# Computed work function, energy above the bulk and density of states near the Fermi level for a set of single layers

Using the unnamed code with r2SCAN+rVV10, I calculated the work function, energy above the bulk and density of states near the Fermi level of 7 single layers, and these are the values.

```
crystal   work function (eV)  energy above the bulk (J/m²)  DOS within 0.2 eV of the Fermi level (states/eV per atom)
TiNbSe                 4.435                          0.51                                                       0.57
Ti2Te2C                4.638                          0.37                                                       0.83
TaFeSe4                5.017                          0.34                                                       0.24
Ti2TaSe6               5.157                          0.35                                                       0.42
TaMoSe4                5.614                          0.40                                                       0.52
TaWS4                  5.999                          0.38                                                       0.35
Hf3SnSe8               6.065                          0.28                                                       0.08
```

Crystals with a higher energy above the bulk mostly have a higher density of states near the Fermi level as well. TaMoSe4 and Ti2Te2C go against this. TaMoSe4 has the higher energy above the bulk of the two (0.40 J/m² against 0.37 J/m²), but its density of states near the Fermi level of 0.52 states/eV per atom is lower than the 0.83 states/eV per atom of Ti2Te2C. For the 3 crystals that contain titanium, the energy above the bulk averages 0.41 J/m², while the others average 0.35 J/m². The highest energy above the bulk I found is that of TiNbSe (0.51 J/m²). The lowest energy above the bulk is that of Hf3SnSe8 (0.28 J/m²).